### Defect formation energy, maximum shift of a host atom and outward shift of the neighbours of hafnium vacancies in crystals that contain nitrogen

In the table, 10 hafnium vacancies in crystals that contain nitrogen are given with their defect formation energy, maximum shift of a host atom and outward shift of the neighbours, which were obtained from PET-OMat-S calculations in UPET.

| crystal | crystal structure | defect | defect formation energy (eV) | max. shift of a host atom (Å) | mean outward shift of neighbours (Å) |
|---|---|---|---|---|---|
| Hf4CN3 | Pm-3m | Hf vacancy (next to 2 C and 4 N), cell of 31 atoms | 3.55 | 0.07 | 0.068 |
| Hf5CN4 | R-3m | Hf vacancy (site 2 of 3), cell of 29 atoms | 2.04 | 0.08 | 0.080 |
| HfNbCN | P-6m2 | Hf vacancy, cell of 31 atoms | 4.66 | 0.09 | 0.074 |
| Hf5SiN8 | F-43m | Hf vacancy (4-fold site), cell of 27 atoms | 11.53 | 0.11 | 0.106 |
| HfTi3N4 | P4/mmm | Hf vacancy, cell of 31 atoms | 3.45 | 0.11 | 0.044 |
| ZrHf3CN3 | R3m | Hf vacancy (site 2 of 3), cell of 31 atoms | 2.29 | 0.12 | 0.105 |
| Zr3HfN4 | R-3m | Hf vacancy, cell of 31 atoms | 2.65 | 0.12 | 0.119 |
| ZrHf5N6 | P-62m | Hf vacancy (site 2 of 2), cell of 35 atoms | 3.57 | 0.12 | 0.116 |
| HfTiN | Pmn2_1 | Hf vacancy, cell of 23 atoms | 3.47 | 0.15 | 0.080 |
| KLiHfN2 | P-4m2 | Hf vacancy, cell of 29 atoms | 10.18 | 0.77 | 0.407 |

Among the listed crystals, the outward shift of the neighbours is largest for the Hf vacancy in KLiHfN2, at 0.407 Å, and smallest for the Hf vacancy in HfTi3N4, at 0.044 Å. In general, the outward shift of the neighbours is larger where the maximum shift of a host atom is larger.

This does not hold for every pair. The Hf vacancy in HfTi3N4 has a larger maximum shift of a host atom than the Hf vacancy in Hf5CN4 (0.11 Å against 0.08 Å), but a smaller outward shift of the neighbours (0.044 Å against 0.080 Å). Another exception is given by the Hf vacancy in HfTiN and the Hf vacancy in Hf5SiN8. The larger maximum shift of a host atom is found for the Hf vacancy in HfTiN (0.15 Å against 0.11 Å), but its outward shift of the neighbours of 0.080 Å is smaller than the 0.106 Å of the Hf vacancy in Hf5SiN8.

In the defect energies, the defects are neutral and the atoms are exchanged with the pure elements.